Using the unnamed code at the PBEsol level, we calculated the change in volume per atom and distance to the site's neighbours of 12 point defects in crystals that contain molybdenum. The results are tabulated below.

```
crystal     crystal structure                      defect  change in volume (%)  mean distance to neighbours (Å)
MoSiSn                 P3_212  In-doped, cell of 27 atoms                  0.02                             2.80
HfNb3Mo2N6               P3m1   W-doped, cell of 48 atoms                  0.06                             2.14
VMoN2                   P-3m1   O-doped, cell of 36 atoms                  0.19                             2.17
Mo3Sn                   Pm-3n  Pb-doped, cell of 32 atoms                  0.44                             2.86
PtMo3                   Pm-3n  Nb-doped, cell of 32 atoms                  0.45                             2.90
OsMo3                   Pm-3n  Au-doped, cell of 32 atoms                  0.46                             2.81
W2MoSi4Ge2                 Cm  Zn-doped, cell of 27 atoms                  0.47                             2.65
VMoB4                    Pmmm   W-doped, cell of 24 atoms                  1.48                             2.36
Mo                        bcc                    3.12% Sr                  1.70                             2.82
Mo6C5                    C2/m   P-doped, cell of 33 atoms                  3.56                             2.37
CaMo2PbO8                 I-4                    6.25% Cl                  4.66                             2.40
TaMoCN                  P-6m2  Cl-doped, cell of 32 atoms                  4.89                             2.65
```

The change in volume per atom ranges from 0.02 % for In-doped MoSiSn to 4.89 % for Cl-doped TaMoCN. The distance to the site's neighbours does not appear to follow the change in volume per atom in any consistent way here.